The table lists the ionisation energy, electron affinity and band gap of 9 films with (11-20) faces, calculated with MS2 in GPAW 26.7.0. The crystal structures used here had previously been relaxed with PBE.

```
crystal           crystal structure   film  ionisation energy (eV)  electron affinity (eV)  band gap (eV)
SrGa2H2(11-20)                P-3m1  4.4 Å                   3.501                    3.12           0.38
GaAlAs2(11-20)                  R3m  6.1 Å                   5.414                    4.90           0.52
Al2GaP3(11-20)                 P3m1  5.8 Å                   5.791                    5.08           0.71
GaInSbAs(11-20)                P3m1  8.7 Å                   5.048                    3.91           1.14
Cd2HgSeS2(11-20)               P3m1  4.3 Å                   5.924                    4.03           1.90
Li4IN(11-20)                   R-3m  5.8 Å                   3.696                    1.73           1.97
GaP(11-20)                 wurtzite  7.8 Å                   5.799                    3.77           2.03
AlAs(11-20)                wurtzite  4.0 Å                   5.929                    3.64           2.29
LiGaSe2(11-20)                  R3m  4.1 Å                   6.523                    3.51           3.01
```

No crystal in the table exceeds the ionisation energy of LiGaSe2(11-20) (6.523 eV), and none falls below that of SrGa2H2(11-20) (3.501 eV). A higher ionisation energy is, for most entries, accompanied by a larger band gap. This does not apply to every pair. Al2GaP3(11-20) has a higher ionisation energy than Li4IN(11-20) (5.791 eV and 3.696 eV) and nevertheless a smaller band gap (0.71 eV and 1.97 eV). Although the ionisation energy of Al2GaP3(11-20), 5.791 eV, is almost equal to that of GaP(11-20), 5.799 eV, their band gaps differ clearly, at 0.71 eV and 2.03 eV.